# Crystals that contain oxygen: mean nearest-neighbour distance, shear modulus and longitudinal speed of sound

Calculated mean nearest-neighbour distance, shear modulus and longitudinal speed of sound for 8 crystals that contain oxygen follow. Method: rigid-ion Morse, program: LAMMPS.

```
crystal     structure  mean nearest-neighbour distance (Å)  shear modulus (GPa)  longitudinal speed of sound (km/s)
Zn2GeO4         I-42d                                1.789                39.83                                 5.9
Mg4Zn3NiO8       P3m1                                1.972                33.25                                 6.5
Sr2ZrSnO6      P4/mmm                                2.214                96.27                                 7.2
TiO2             Pbca                                1.916               109.96                                 9.3
SrMg3O4         Pm-3m                                2.288                69.73                                 7.4
ZrSi2SnO8          Cm                                1.693                14.70                                 6.8
Ba4CaO5          I4/m                                2.551                32.75                                 4.3
Ba2SrTi3O9       Cmmm                                2.146                89.33                                 7.0
```

Mean nearest-neighbour distance is largest for Ba4CaO5, at 2.551 Å, and smallest for ZrSi2SnO8, at 1.693 Å. Within these crystals, mean nearest-neighbour distance says little about shear modulus.